Crystals of four elements and their calculated elastic constant C44, maximum zone-centre phonon frequency without LO shift and bulk modulus

For 11 crystals of four elements we calculated the elastic constant C44, maximum zone-centre phonon frequency without LO shift and bulk modulus with PET-OMat-S in UPET, and the table collects the results.

```json
[
  {"crystal": "RbKCd2F6", "structure": "Fm-3m", "C44 (GPa)": 15.5, "max. phonon at Γ, no LO shift (cm⁻¹)": 478.8, "bulk modulus (GPa)": 54.99},
  {"crystal": "Zn2CdTeS2", "structure": "P3m1", "C44 (GPa)": 17.1, "max. phonon at Γ, no LO shift (cm⁻¹)": 314.0, "bulk modulus (GPa)": 50.13},
  {"crystal": "InFeBi2O6", "structure": "R3", "C44 (GPa)": 38.4, "max. phonon at Γ, no LO shift (cm⁻¹)": 590.4, "bulk modulus (GPa)": 99.31},
  {"crystal": "La2Al3Ga3Pd4", "structure": "P6/mmm", "C44 (GPa)": 50.6, "max. phonon at Γ, no LO shift (cm⁻¹)": 394.4, "bulk modulus (GPa)": 101.08},
  {"crystal": "Ti4ZnGaC2", "structure": "P-6m2", "C44 (GPa)": 65.8, "max. phonon at Γ, no LO shift (cm⁻¹)": 639.9, "bulk modulus (GPa)": 121.55},
  {"crystal": "Sc6Al2CN", "structure": "Fm-3m", "C44 (GPa)": 83.4, "max. phonon at Γ, no LO shift (cm⁻¹)": 528.0, "bulk modulus (GPa)": 101.07},
  {"crystal": "La2MnFeO6", "structure": "Fm-3m", "C44 (GPa)": 86.7, "max. phonon at Γ, no LO shift (cm⁻¹)": 619.0, "bulk modulus (GPa)": 113.16},
  {"crystal": "Hf3Co3SiGe2", "structure": "P-62m", "C44 (GPa)": 113.2, "max. phonon at Γ, no LO shift (cm⁻¹)": 330.5, "bulk modulus (GPa)": 169.21},
  {"crystal": "MnFe4Co2Ni3", "structure": "P4mm", "C44 (GPa)": 114.9, "max. phonon at Γ, no LO shift (cm⁻¹)": 285.0, "bulk modulus (GPa)": 145.20},
  {"crystal": "YSc2Al2N5", "structure": "R3m", "C44 (GPa)": 115.8, "max. phonon at Γ, no LO shift (cm⁻¹)": 689.6, "bulk modulus (GPa)": 198.12},
  {"crystal": "MnFeCo2Ni4", "structure": "P-4m2", "C44 (GPa)": 136.8, "max. phonon at Γ, no LO shift (cm⁻¹)": 280.0, "bulk modulus (GPa)": 175.00}
]
```

In this table there is no clear connection between the elastic constant C44 and the maximum zone-centre phonon frequency without LO shift. For MnFe4Co2Ni3 and YSc2Al2N5 the elastic constant C44 is almost equal, 114.9 GPa versus 115.8 GPa. The maximum zone-centre phonon frequency without LO shift is not: 285.0 cm⁻¹ versus 689.6 cm⁻¹.